Point defects in crystals that contain indium compared by outward shift of the neighbours, density of states near the Fermi level and maximum shift of a host atom

The outward shift of the neighbours, density of states near the Fermi level and maximum shift of a host atom shown here were calculated for 16 point defects in crystals that contain indium with VASP at the r2SCAN level.

```
crystal     crystal structure                                              defect  mean outward shift of neighbours (Å)  DOS within 0.4 eV of the Fermi level (states/eV per atom)  max. shift of a host atom (Å)
AlInSbN                   R3m                 In-on-Al antisite, cell of 28 atoms                                   0.1                                                        0.2                          0.187
In2TeSe                  R-3m                 Te-on-In antisite, cell of 28 atoms                                   0.1                                                        0.4                          0.191
Ga2InSb2As               P3m1  As-on-Ga antisite (next to 4 Sb), cell of 24 atoms                                   0.1                                                        0.1                          0.155
In2Ni            antifluorite                        In vacancy, cell of 23 atoms                                   0.1                                                        0.4                          0.106
LaIn3              Cu3Au type                 La-on-In antisite, cell of 32 atoms                                   0.1                                                        0.5                          0.109
InNi3Sn2               P6/mmm                        In vacancy, cell of 35 atoms                                   0.0                                                        0.5                          0.044
YIn3N4                  Pm-3m          N vacancy (next to 6 In), cell of 31 atoms                                   0.0                                                        0.2                          0.037
YIn3               Cu3Au type                  Y-on-In antisite, cell of 32 atoms                                   0.0                                                        0.4                          0.137
Hf2InC               P6_3/mmc                 Hf-on-In antisite, cell of 32 atoms                                   0.0                                                        0.4                          0.053
GaIn3Sb4                  R3m   In-on-Sb antisite (site 4 of 4), cell of 32 atoms                                   0.0                                                        0.2                          0.051
Nb12Al3In                Pmmm          Nb vacancy (site 4 of 5), cell of 31 atoms                                   0.0                                                        1.1                          0.145
InAg3                   P-3m1        Ag vacancy (next to 12 Ag), cell of 35 atoms                                   0.0                                                        0.3                          0.065
KGa2In2                I4/mmm                 Ga-on-In antisite, cell of 25 atoms                                  -0.1                                                        0.3                          0.120
In2GeTe4                    –                 In vacancy, sheet, cell of 27 atoms                                  -0.1                                                        0.4                          0.395
AlIn3PN3                 P3m1                         P vacancy, cell of 31 atoms                                  -0.2                                                        0.1                          0.273
GaInTe2                  R-3m                 Ga-on-Te antisite, cell of 28 atoms                                  -0.2                                                        0.3                          0.207
```

No crystal in the table exceeds the maximum shift of a host atom of the In vacancy in In2GeTe4, 0.395 Å, and none falls below that of the N vacancy in YIn3N4, 0.037 Å. Compared crystal by crystal, maximum shift of a host atom and outward shift of the neighbours follow no recognizable pattern. The mean maximum shift of a host atom is 0.264 Å among the 3 crystals that contain tellurium and 0.114 Å among the others.